Here we look at 6 crystals with the cubic Laves structure that contain nickel. Their volume per atom, density of states near the Fermi level and formation energy were calculated with r2SCAN, using VASP 6.6.1, and are collected in the table.

```json
[
  {"crystal": "YNi2", "volume per atom (Å³)": 15.07, "DOS within 0.2 eV of the Fermi level (states/eV per atom)": 0.489, "formation energy (eV/atom)": -0.386},
  {"crystal": "LuNi2", "volume per atom (Å³)": 14.38, "DOS within 0.2 eV of the Fermi level (states/eV per atom)": 0.583, "formation energy (eV/atom)": -0.467},
  {"crystal": "HfNi2", "volume per atom (Å³)": 13.43, "DOS within 0.2 eV of the Fermi level (states/eV per atom)": 0.560, "formation energy (eV/atom)": -0.467},
  {"crystal": "ScNi2", "volume per atom (Å³)": 13.42, "DOS within 0.2 eV of the Fermi level (states/eV per atom)": 0.678, "formation energy (eV/atom)": -0.496},
  {"crystal": "TiNi2", "volume per atom (Å³)": 12.24, "DOS within 0.2 eV of the Fermi level (states/eV per atom)": 1.192, "formation energy (eV/atom)": -0.345},
  {"crystal": "Fe2Ni", "volume per atom (Å³)": 11.99, "DOS within 0.2 eV of the Fermi level (states/eV per atom)": 0.597, "formation energy (eV/atom)": 0.226}
]
```

The largest volume per atom in the table is that of YNi2, at 15.07 Å³. At the other end stands Fe2Ni, with 11.99 Å³. Crystals with a higher density of states near the Fermi level mostly have a smaller volume per atom. Check LuNi2 and HfNi2 for yourself. LuNi2 has the higher density of states near the Fermi level (0.583 states/eV per atom, against 0.560 states/eV per atom for HfNi2), yet its volume per atom (14.38 Å³) is larger than that of HfNi2 (13.43 Å³).